Table of work function and density of states near the Fermi level for films that contain gold

The following table gives calculated values of work function and density of states near the Fermi level for 9 films that contain gold. All calculations used PBE+D3(BJ) and were run in GPAW 26.7.0. Structural relaxation was carried out separately, with PBEsol, prior to these calculations.

```
crystal	crystal structure	film	work function (eV)	DOS within 0.2 eV of the Fermi level (states/eV per atom)
Cu2Au(001)	–	11 Å, Au at the surface	5.012	0.295
AgAu2(010)	Immm	8.2 Å	4.654	0.275
InAu3(100)	Pmmn	7.1 Å	4.635	0.390
Cu2AuSn(001)	Cmcm	8.8 Å	4.379	0.288
Cu3AuSn4(10-10)	P-3m1	3.6 Å	4.223	0.428
InAuSn(0001)	R-3m	15.3 Å	4.056	0.408
In2Au(111)	antifluorite	11.3 Å	4.040	0.480
Sr2AuC(001)	–	10 Å, Au at the surface	2.865	0.976
Sr4AuHgC2(001)	–	10 Å, Hg at the surface	2.826	1.080
```

- The density of states near the Fermi level and the work function tend to run in opposite directions: where the density of states near the Fermi level is higher, the work function is usually smaller.
- The trend does not hold for every pair. Cu2Au(001) has the higher density of states near the Fermi level (0.295 states/eV per atom against 0.275 states/eV per atom), yet its work function is larger than that of AgAu2(010) (5.012 eV against 4.654 eV).
- Split the table into the 3 crystals that contain copper and the rest. The mean density of states near the Fermi level is 0.337 states/eV per atom for the first group and 0.602 states/eV per atom for the second.
- Reading down the density of states near the Fermi level column, the highest value is that of Sr4AuHgC2(001), 1.080 states/eV per atom, and the lowest value is that of AgAu2(010), 0.275 states/eV per atom.